Using FLEUR and PBE, we calculated the maximum atomic spin moment, degree of spin polarisation near the Fermi level and density of states near the Fermi level of 8 crystals of space group Im-3m, and the table that follows lists them for each crystal. The crystal structures used here had been relaxed beforehand with PBEsol.

<table>
<tr><th>crystal</th><th>max. spin moment of an atom (μB)</th><th>degree of spin polarisation (%)</th><th>DOS within 0.2 eV of the Fermi level (states/eV per atom)</th></tr>
<tr><td>Mn3AlPt4</td><td>3.7</td><td>34</td><td>0.6</td></tr>
<tr><td>Mn3AlCo4</td><td>2.6</td><td>87</td><td>0.6</td></tr>
<tr><td>Ti3Fe5</td><td>2.4</td><td>44</td><td>0.6</td></tr>
<tr><td>Fe7Co</td><td>2.4</td><td>31</td><td>0.8</td></tr>
<tr><td>Fe7Ru</td><td>2.4</td><td>42</td><td>1.0</td></tr>
<tr><td>Co7Ru</td><td>1.9</td><td>76</td><td>1.4</td></tr>
<tr><td>Ni7Ru</td><td>0.9</td><td>28</td><td>1.7</td></tr>
<tr><td>Ti3Co5</td><td>0.8</td><td>52</td><td>1.4</td></tr>
</table>

Crystals with a larger maximum atomic spin moment tend to have a lower density of states near the Fermi level. Not every pair follows the trend. Compare Ni7Ru and Ti3Co5: the maximum atomic spin moment is 0.9 μB for Ni7Ru and 0.8 μB for Ti3Co5, while the density of states near the Fermi level is 1.7 states/eV per atom and 1.4 states/eV per atom, so here the density of states near the Fermi level is higher for the crystal whose maximum atomic spin moment is larger. Grouping the crystals gives the following means for the density of states near the Fermi level: 1.4 states/eV per atom for the 3 that contain ruthenium, and 0.8 states/eV per atom for the remainder.